The ionisation energy, band gap, mean nearest-neighbour distance and electron affinity of films that contain boron

The table below gives the ionisation energy, band gap, mean nearest-neighbour distance and electron affinity of 9 films that contain boron, calculated with PBE in the unnamed code.

\begin{tabular}{lrrrrrr}
\hline
crystal & crystal structure & film & ionisation energy (eV) & band gap (eV) & mean nearest-neighbour distance (Å) & electron affinity (eV) \\
\hline
YInB2N4(010) & Cm & 7.2 Å & 4.28 & 1.137 & 1.6597 & 3.1 \\
BAsO4(100) & I-4 & 6.9 Å & 7.02 & 3.330 & 1.5002 & 3.7 \\
InB3Sb2P2(11-20) & R3m & 3.7 Å & 4.96 & 0.953 & 2.0796 & 4.0 \\
B2Te5(100) & I4/m & 16.0 Å & 4.98 & 0.628 & 2.3645 & 4.4 \\
LaB5C(110) & P4mm & 5.9 Å & 4.69 & 0.275 & 1.8058 & 4.4 \\
B7P5N2(110) & – & 11 Å, N at the surface & 4.99 & 0.388 & 1.8039 & 4.6 \\
BAs(110) & zinc blende & 20.4 Å & 5.06 & 0.313 & 2.0653 & 4.8 \\
B7As2P5(110) & – & 11 Å, As at the surface & 5.23 & 0.331 & 1.9473 & 4.9 \\
BP(110) & – & 11 Å, P at the surface & 5.56 & 0.245 & 1.9388 & 5.3 \\
\hline
\end{tabular}

The electron affinity runs from 3.1 eV for YInB2N4(010) up to 5.3 eV for BP(110). As a rule, the crystals with a larger band gap have a smaller electron affinity, though the rule is not strict.

A counterexample is B7As2P5(110), which has a larger band gap than LaB5C(110) (0.331 eV against 0.275 eV) and still an electron affinity that is larger (4.9 eV against 4.4 eV). The mean electron affinity is 4.7 eV for the 4 crystals that contain phosphorus and 4.1 eV for all the others.